Calculated mean nearest-neighbour distance and surface energy of films with (110) faces

Listed here are 10 films with (110) faces with their mean nearest-neighbour distance and surface energy, all calculated with PET-OMat-S using UPET.

```
crystal,crystal structure,film,mean nearest-neighbour distance (Å),surface energy (J/m²)
Fe4Ni(110),I4/m,4.5 Å,2.400,2.559
Nb8In(110),I4/mmm,20.8 Å,2.837,2.237
Nb3Al8(110),C2/m,3.5 Å,2.661,1.885
NbNiSi(110),half-Heusler,6.0 Å,2.396,1.872
HfC(110),zinc blende,7.1 Å,2.107,1.867
TaNiSi(110),half-Heusler,6.0 Å,2.393,1.837
TiCo(110),CsCl type,16.6 Å,2.525,1.710
ZnNi(110),P4/mmm,7.5 Å,2.483,1.596
CoAg(110),P4/nmm,3.9 Å,2.510,1.354
ScAg(110),CsCl type,12.2 Å,2.901,1.027
```

The highest surface energy in the table belongs to Fe4Ni(110), at 2.559 J/m², and the lowest to ScAg(110), at 1.027 J/m². Judged from this table, surface energy and mean nearest-neighbour distance are not related in any obvious manner.